For 6 crystals of four elements we calculated the density, mean nearest-neighbour distance and formation energy with PBE in VASP 6.6.1, and the results are in the table below.

```
crystal      structure  density (g/cm³)  mean nearest-neighbour distance (Å)  formation energy (eV/atom)
Al2Ga2Sb3As         Pm              4.6                               2.5787                     -0.2093
MgHgC2O6           R-3              5.1                               1.4924                     -1.5217
ScAl4Ga3N8        R-3m              5.3                               2.0742                     -0.8017
CoNiRu2Si8         R3m              5.3                               2.3663                     -0.3524
TaNb3C2N2         R-3m              9.6                               2.2171                     -0.8240
CoCuSnBi          P3m1              9.7                               2.5914                      0.0783
```

The highest formation energy in the table belongs to CoCuSnBi (0.0783 eV/atom), the lowest formation energy to MgHgC2O6 (-1.5217 eV/atom). There is a rough trend that the mean nearest-neighbour distance is larger where the formation energy is higher. The trend breaks for ScAl4Ga3N8 and TaNb3C2N2. ScAl4Ga3N8 has a formation energy of -0.8017 eV/atom and TaNb3C2N2 one of -0.8240 eV/atom, yet the mean nearest-neighbour distance is 2.0742 Å for ScAl4Ga3N8 and 2.2171 Å for TaNb3C2N2, so smaller for ScAl4Ga3N8.